**On the volume per atom and density of crystals that contain gallium**

In the table that follows, 13 crystals that contain gallium are listed together with their volume per atom and density, as calculated with PET-OMAD-S in UPET. Unlike the other quantities, the mean atomic mass follows from the formula and is not a calculated result.

| crystal | volume per atom (Å³) | mean atomic mass (u) | density (g/cm³) |
|---|---|---|---|
| La2ZnGaAg4 (R-3m) | 21.716 | 106 | 8.071 |
| Ga3InSb3As (P3m1) | 28.503 | 96 | 5.565 |
| GaIn3As2P2 (Pmm2) | 25.357 | 78 | 5.124 |
| Al2Ga3Sb4N (Imm2) | 23.972 | 76 | 5.293 |
| ZrGa3 (Cu3Au type) | 16.653 | 75 | 7.488 |
| Ga2In3P5 (I-4m2) | 23.209 | 64 | 4.570 |
| GaAlAs2 (Pmn2_1) | 22.826 | 62 | 4.484 |
| Ga3In2P5 (R3m) | 22.206 | 59 | 4.439 |
| Ga3InN4 (Pm-3m) | 10.374 | 48 | 7.603 |
| Al3GaCd2S8 (C2) | 22.101 | 45 | 3.392 |
| GaCuO2 (R-3m) | 10.909 | 41 | 6.289 |
| Ga2O3 (P6_3/mmc) | 10.284 | 37 | 6.053 |
| GaPO4 (P3_121) | 12.988 | 27 | 3.509 |

The largest volume per atom in the table is found for Ga3InSb3As (28.503 Å³), and the smallest volume per atom for Ga2O3 (10.284 Å³). A tendency is seen for the mean atomic mass to increase with the volume per atom: crystals with a larger volume per atom mostly show a higher mean atomic mass. An exception is provided by Ga2In3P5 and La2ZnGaAg4. The volume per atom is larger for Ga2In3P5, at 23.209 Å³ compared with 21.716 Å³, yet the mean atomic mass of Ga2In3P5 is lower, at 64 u compared with 106 u. Another deviation is observed for Ga3In2P5 and ZrGa3. Of the two, the larger volume per atom belongs to Ga3In2P5, at 22.206 Å³ against 16.653 Å³, whereas the mean atomic mass of Ga3In2P5 is lower, at 59 u against 75 u. The mean volume per atom is 11.394 Å³ among the 3 crystals that contain oxygen and 21.692 Å³ among the remaining ones. For La2ZnGaAg4 and Al3GaCd2S8 the volume per atom is practically the same, 21.716 Å³ against 22.101 Å³. The mean atomic mass, however, is 106 u in the one case and 45 u in the other.